### The density and minimum optical phonon frequency of crystals that contain hafnium

Each row of the table is one of 8 crystals that contain hafnium. The density and minimum optical phonon frequency are given for each. The calculations used PET-MAD-S 1.6 and were run in UPET.

| crystal | structure | density (g/cm³) | min. optical phonon at Γ (cm⁻¹) |
|---|---|---|---|
| Hf2MoN3 | P-3m1 | 12.297 | 98 |
| Hf6C5 | C2/m | 12.551 | 124 |
| Hf2Nb3SiCN3 | Imm2 | 9.464 | −41 |
| HfTa2C3 | Immm | 13.892 | 98 |
| Hf5Ge2SnC2 | R3m | 9.551 | −47 |
| Hf2CN | P-3m1 | 13.220 | 126 |
| Hf3CN2 | C2/m | 13.341 | 99 |
| HfW2SnTe8 | C2/m | 7.703 | −136 |

- There is a trend here. As the minimum optical phonon frequency goes up, the density tends to go up too. Expect some exceptions.
- The trend does not hold for every pair. Compare Hf6C5 with HfTa2C3. The minimum optical phonon frequency of Hf6C5 is 124 cm⁻¹, that of HfTa2C3 is 98 cm⁻¹. But the density of Hf6C5 is lower, at 12.551 g/cm³ against 13.892 g/cm³.
- In this set, Hf2CN has the highest minimum optical phonon frequency: 126 cm⁻¹. HfW2SnTe8 lies at the other end, with −136 cm⁻¹.

A word on signs. The table lists imaginary phonon frequencies as negative values. Any such value tells us that this form of the structure is not stable.